A table of films with (110) faces that contain arsenic with their surface energy and mean nearest-neighbour distance

In this exercise we examine 12 films with (110) faces that contain arsenic. The table reports their surface energy and mean nearest-neighbour distance, each calculated with MACE-MPA-0 as implemented in MACE 0.3.16.

| crystal | crystal structure | film | surface energy (J/m²) | mean nearest-neighbour distance (Å) |
|---|---|---|---|---|
| BeSiAs2(110) | I-42d | 3.8 Å | 0.8 | 2.2589 |
| ScAsO4(110) | I4_1/amd | 7.1 Å | 0.7 | 1.7928 |
| NbAs2(110) | C2/m | 9.3 Å | 1.4 | 2.5926 |
| CdGeAs2(110) | I-42d | 8.4 Å | 0.4 | 2.5109 |
| Cd2As2O7(110) | C2/m | 11.1 Å | 0.3 | 1.8190 |
| RuOsAs4(110) | P2/m | 8.0 Å | 1.2 | 2.4211 |
| Na2LiGaAs2(110) | Cmce | 4.6 Å | 0.5 | 2.6402 |
| LiZnFe2As2(110) | Pmma | 3.8 Å | 1.0 | 2.4436 |
| ZnSnAs2(110) | I-42d | 10.3 Å | 0.5 | 2.5172 |
| GaAs(110) | zinc blende | 22.0 Å | 0.6 | 2.4752 |
| Ga3Sb2As(110) | Cmc2_1 | 8.3 Å | 0.4 | 2.5285 |
| SnAs(110) | rock salt | 10.1 Å | 0.4 | 2.8034 |

The highest surface energy in the table belongs to NbAs2(110) (1.4 J/m²), the lowest to Cd2As2O7(110) (0.3 J/m²). For these crystals, knowing the mean nearest-neighbour distance tells us little about the surface energy.